The maximum atomic spin moment, distance to the site's neighbours and gap between filled and empty levels reported here for 11 point defects in crystals that contain zirconium are calculated values. They were obtained with the unnamed code, using PBEsol.

```
crystal    crystal structure                      defect  max. spin moment of an atom (μB)  mean distance to neighbours (Å)  gap between filled and empty levels (eV)
ZrO2                  P2_1/c                      25% Ru                              1.17                            2.144                                      0.00
SrZrO3                  Pnma  In-doped, cell of 40 atoms                              0.10                            2.146                                      0.00
ZrTi3O8                   P2   P-doped, cell of 24 atoms                              0.17                            2.200                                      0.00
Ba2ZrTiO6              Fm-3m   V-doped, cell of 40 atoms                              0.58                            1.989                                      0.00
ZrHf3O8                 Pmm2  Bi-doped, cell of 24 atoms                              0.12                            2.190                                      0.00
ZrSiO4              I4_1/amd   C-doped, cell of 36 atoms                              0.86                            1.782                                      0.95
Mg2ZrO4                I-42d                     6.25% N                              0.59                            2.060                                      1.12
ZrHfO4                 I-4m2                       20% Y                              0.11                            2.222                                      0.00
BaZr2SnO6               Pmm2  Au-doped, cell of 40 atoms                              0.18                            2.327                                      0.18
ZrTiPb2O6               Pmm2   N-doped, cell of 40 atoms                              0.51                            2.074                                      0.12
ZrVF6                  Fm-3m  Ti-doped, cell of 32 atoms                              2.07                            2.023                                      0.00
```

In general, a larger maximum atomic spin moment is accompanied by a smaller distance to the site's neighbours. One deviation from the trend is found when Au-doped BaZr2SnO6 is compared with In-doped SrZrO3: with a larger maximum atomic spin moment (0.18 μB against 0.10 μB), Au-doped BaZr2SnO6 nevertheless has a distance to the site's neighbours that is larger (2.327 Å against 2.146 Å). Another deviation is observed for ZrO2 with 25% Ru and V-doped Ba2ZrTiO6. The larger maximum atomic spin moment is obtained for ZrO2 with 25% Ru (1.17 μB, against 0.58 μB for V-doped Ba2ZrTiO6), but the distance to the site's neighbours of ZrO2 with 25% Ru, 2.144 Å, is larger than the value of 1.989 Å obtained for V-doped Ba2ZrTiO6. The largest maximum atomic spin moment in the table is found for Ti-doped ZrVF6, at 2.07 μB, and the smallest for In-doped SrZrO3, at 0.10 μB.